We start from a table of 9 point defects in crystals that contain germanium. The columns give the maximum shift of a host atom, gap between filled and empty levels and defect formation energy, which were obtained from PBE+D3(BJ) calculations run in CP2K 2026.2.

| crystal | crystal structure | defect | max. shift of a host atom (Å) | gap between filled and empty levels (eV) | defect formation energy (eV) |
|---|---|---|---|---|---|
| GeSb2Te2S2 | – | S-on-Te antisite (next to 3 Sb), sheet, cell of 28 atoms | 0.0 | 0.22 | -0.3 |
| Si2GeSnO8 | Cmmm | Ge-on-Si antisite, cell of 24 atoms | 0.1 | 2.21 | 3.1 |
| GeSn2Se6 | C2/m | Ge-on-Sn antisite, cell of 27 atoms | 0.1 | 0.00 | 0.6 |
| GeSnO4 | Cmmm | Sn-on-Ge antisite, cell of 24 atoms | 0.1 | 0.82 | 0.3 |
| Ge2SiN4 | I-42d | N vacancy, cell of 27 atoms | 0.2 | 0.00 | 3.3 |
| SiGe3O8 | C2 | O vacancy (site 3 of 4), cell of 23 atoms | 0.4 | 3.66 | 2.8 |
| SiGe5N8 | F-43m | O interstitial, cell of 29 atoms | 0.5 | 1.04 | 1.4 |
| SiGeO4 | C222_1 | Si vacancy, cell of 23 atoms | 0.6 | 1.26 | 13.8 |
| Ge3N4 | I-43d | Ge interstitial, cell of 29 atoms | 1.1 | 0.04 | 7.2 |

Splitting the table helps here. The 4 crystals that contain oxygen average 1.99 eV in gap between filled and empty levels, while the rest average 0.26 eV. Comparing gap between filled and empty levels with maximum shift of a host atom, we find no clear relation between the two in this table.